**Table of volume per atom and density of states near the Fermi level, crystals that contain vanadium**

Calculation setup: PBEsol, code Quantum ESPRESSO. The table gives volume per atom and density of states near the Fermi level for 15 crystals that contain vanadium.

| crystal | volume per atom (Å³) | DOS within 0.2 eV of the Fermi level (states/eV per atom) |
|---|---|---|
| TaVN2 (P4/mmm) | 9.599 | 0.723 |
| V3Au (Pm-3n) | 13.870 | 1.757 |
| Sc2V2CoCu (P4/mmm) | 14.808 | 0.806 |
| Zr2VN (P6_3/mmc) | 15.472 | 0.992 |
| Ti2VC2N (I4mm) | 9.299 | 0.423 |
| HfVCN (R3m) | 10.207 | 0.438 |
| TiV2 (cubic Laves) | 14.403 | 2.585 |
| Ti2NbVN4 (C2/m) | 9.419 | 0.474 |
| Hf2Ti2VN5 (I4/mmm) | 10.105 | 0.480 |
| ZrVRe (Imma) | 16.501 | 0.594 |
| VSe (rock salt) | 17.526 | 1.552 |
| VMo (Cmmm) | 14.071 | 0.849 |
| Ti2VN3 (I4/mmm) | 9.019 | 0.546 |
| VMn2Si (Heusler) | 10.968 | 0.716 |
| V4Zn5 (I4/mmm) | 13.305 | 0.678 |

As a rule, volume per atom and density of states near the Fermi level go up together here: a larger volume per atom mostly comes with a higher density of states near the Fermi level. The tendency breaks for ZrVRe and V3Au. Although the volume per atom of ZrVRe (16.501 Å³) is larger than that of V3Au (13.870 Å³), the density of states near the Fermi level of ZrVRe (0.594 states/eV per atom) is lower than that of V3Au (1.757 states/eV per atom).